### Calculated shear modulus, linear thermal expansion coefficient at 300 K and lattice parameter a of crystals with the bcc structure

For 6 crystals with the bcc structure, the table gives the shear modulus, linear thermal expansion coefficient at 300 K and lattice parameter a as calculated with PET-OMAD-S. The calculations were run in UPET 0.3.1.

| crystal | shear modulus (GPa) | linear thermal expansion at 300 K (×10⁻⁶/K) | a (Å) |
|---|---|---|---|
| W | 118.9 | 5.18 | 3.16 |
| Cr | 92.9 | 8.58 | 2.81 |
| Mo | 92.3 | 5.53 | 3.13 |
| Nb | 22.2 | 8.25 | 3.27 |
| Sr | 8.1 | 31.80 | 4.67 |
| Li | 3.2 | 39.24 | 3.43 |

The two ends of the shear modulus column are W, whose value of 118.9 GPa is the highest, and Li, whose value of 3.2 GPa is the lowest. In this table, a higher shear modulus mostly goes along with a smaller linear thermal expansion coefficient at 300 K. This does not hold for Cr and Mo. Although Cr has the higher shear modulus of the two (92.9 GPa against 92.3 GPa), its linear thermal expansion coefficient at 300 K is larger, at 8.58 ×10⁻⁶/K against 5.53 ×10⁻⁶/K.